Logged here are 7 films with (11-20) faces with their electron affinity, band gap and ionisation energy, computed at the LDA level using GPAW 26.7.0 with local orbitals. These runs used structures relaxed previously with PBE.

```
crystal         crystal structure   film  electron affinity (eV)  band gap (eV)  ionisation energy (eV)
MgTe(11-20)              wurtzite  9.2 Å                   3.662            2.5                    6.16
GaAlP2(11-20)                P3m1  7.8 Å                   3.908            1.9                    5.80
CdHgSeS(11-20)                R3m  4.3 Å                   4.303            1.6                    5.88
AlGa2P3(11-20)               P3m1  7.8 Å                   4.338            1.3                    5.63
PbSnS2(11-20)                R-3m  8.4 Å                   3.627            1.0                    4.65
In2SbAs(11-20)               P3m1  6.8 Å                   4.369            0.7                    5.09
GaInSb2(11-20)               P3m1  6.8 Å                   4.437            0.5                    4.98
```

Ionisation energy runs from 4.65 eV for PbSnS2(11-20) up to 6.16 eV for MgTe(11-20). Taken across the table, the crystals with the larger band gap mostly show the higher ionisation energy too. Compare GaAlP2(11-20) and CdHgSeS(11-20). Although GaAlP2(11-20) has the larger band gap (1.9 eV, with 1.6 eV for CdHgSeS(11-20)), its ionisation energy is lower, at 5.80 eV against 5.88 eV.